Below are the minimum direct gaps of 13 crystals that contain sulfur. None of these numbers are measured. They come from GLLB-SC calculations done in GPAW. The atomic positions and cell shapes were taken from a prior PBEsol relaxation. The mean atomic mass in the table is not a calculated result. It follows directly from the formula.

| crystal | structure | mean atomic mass (u) | minimum direct gap (eV) |
|---|---|---|---|
| MgZn3S4 | Pm | 44 | 4.1 |
| Mg2ZnS3 | P-3m1 | 35 | 3.7 |
| KS | P-62m | 36 | 3.6 |
| MgZnSeS | R3m | 50 | 3.4 |
| KAg2PS4 | I-42m | 52 | 3.0 |
| TiS2 | I-42d | 37 | 2.9 |
| ZnCd2HgS4 | P-4m2 | 77 | 1.8 |
| ZnCd3Se3S | Cm | 84 | 1.6 |
| Hf3TiS8 | I-42m | 70 | 1.5 |
| SnSO | P2_13 | 56 | 1.3 |
| GePbSeS | Pmn2_1 | 98 | 0.9 |
| Pb2TeS | P3m1 | 144 | 0.7 |
| Ge2SeS | Cm | 64 | 0.4 |

MgZn3S4 has the largest minimum direct gap, at 4.1 eV, while Ge2SeS has the smallest, at 0.4 eV. Crystals with a higher mean atomic mass tend to have a smaller minimum direct gap, though this is a tendency rather than a strict rule. An example that does not fit is ZnCd2HgS4 against SnSO: 77 u against 56 u in mean atomic mass, but 1.8 eV against 1.3 eV in minimum direct gap, so the minimum direct gap of ZnCd2HgS4 is larger. Among the crystals, 3 contain magnesium. Their average minimum direct gap is 3.7 eV, against 1.8 eV for the rest of the table.